### Computed maximum gap near the Fermi level and maximum shift of a host atom for a set of phosphorus vacancies

The table below lists the maximum gap near the Fermi level and maximum shift of a host atom of 12 phosphorus vacancies, all calculated with PBEsol in the unnamed code.

```
crystal      crystal structure                                                                                         defect  max. gap near the Fermi level (eV)  max. shift of a host atom (Å)
Ga2In4As3P3                 Cm                                                      P vacancy (site 3 of 3), cell of 35 atoms                                 0.2                          0.869
Al2In2AsP3                  Cm   P vacancy (next to 1 Al and 3 In), +0.5% biaxial strain in the (001) plane, cell of 47 atoms                                 0.8                          0.592
GaP                       C2/m                           P vacancy, −1% biaxial strain in the (11-20) plane, cell of 35 atoms                                 0.5                          0.564
Ga5AsP4                     Cm                                                      P vacancy (site 4 of 4), cell of 29 atoms                                 0.6                          0.534
AlGa2In2P5                  Cm                                            P vacancy (next to 2 Ga and 2 In), cell of 29 atoms                                 0.9                          0.489
Al5Ga3AsP7                 R3m                                                      P vacancy (site 3 of 7), cell of 47 atoms                                 0.3                          0.488
GaIn3P4                     Cm                                                      P vacancy (site 2 of 4), cell of 31 atoms                                 0.8                          0.423
Al6GaP7                     Cm                                                      P vacancy (site 1 of 7), cell of 41 atoms                                 1.2                          0.391
Al2InP3                   P3m1  P vacancy (next to 1 Al and 3 In), −2.4% biaxial strain in the (0001) plane, cell of 23 atoms                                 0.4                          0.374
Al5GaP6                     Cm                                                      P vacancy (site 3 of 6), cell of 47 atoms                                 0.9                          0.346
Al3GaP4                  P-43m                                                                    P vacancy, cell of 31 atoms                                 1.0                          0.234
Li6PBrO5                 F-43m                                                                    P vacancy, cell of 51 atoms                                 3.8                          0.144
```

The maximum gap near the Fermi level and the maximum shift of a host atom broadly move in opposite directions. Where the maximum gap near the Fermi level is larger, the maximum shift of a host atom is usually smaller. Comparing the P vacancy in Al2In2AsP3 with the P vacancy in Al5Ga3AsP7 shows a departure from the tendency: the P vacancy in Al2In2AsP3 has the larger maximum gap near the Fermi level (0.8 eV versus 0.3 eV) but the larger maximum shift of a host atom (0.592 Å versus 0.488 Å). The maximum shift of a host atom ranges from 0.144 Å for the P vacancy in Li6PBrO5 to 0.869 Å for the P vacancy in Ga2In4As3P3. Separating the table into the 4 crystals that contain arsenic and the rest gives mean values of the maximum shift of a host atom of 0.621 Å and 0.371 Å respectively.